The following table gives calculated values for the gap between filled and empty levels and distance to the site's neighbours of 8 cerium-doped crystals. All values come from PBEsol calculations performed in GPAW.

```
crystal	crystal structure	defect	gap between filled and empty levels (eV)	mean distance to neighbours (Å)
CaF2	fluorite	Ce-doped, cell of 24 atoms	0.00	2.4379
Ge3As4	I-43d	Ce-doped, cell of 28 atoms	0.00	2.8495
La2O3	P-3m1	Ce-doped, cell of 30 atoms	0.00	2.4700
Si3N4	P6_3/m	Ce-doped, cell of 28 atoms	1.18	2.1208
SiGeSnN4	I2_12_12_1	Ce-doped, cell of 28 atoms	1.29	2.2137
SiGe5N8	Pm	Ce-doped, cell of 28 atoms	1.30	2.1433
Si3Ge3N8	Pm	Ce-doped, cell of 28 atoms	1.48	2.1384
Si2GeN4	P2_1/m	Ce-doped, cell of 28 atoms	1.54	2.1088
```

A larger distance to the site's neighbours is usually accompanied by a smaller gap between filled and empty levels in this table. Not every pair follows the trend. Ce-doped SiGe5N8, whose distance to the site's neighbours is larger than that of Ce-doped Si3N4 (2.1433 Å versus 2.1208 Å), has a gap between filled and empty levels of 1.30 eV, which is larger than the 1.18 eV found for Ce-doped Si3N4. Splitting the table into the 5 crystals that contain silicon and the remainder gives mean gaps between filled and empty levels of 1.36 eV and 0.00 eV, respectively.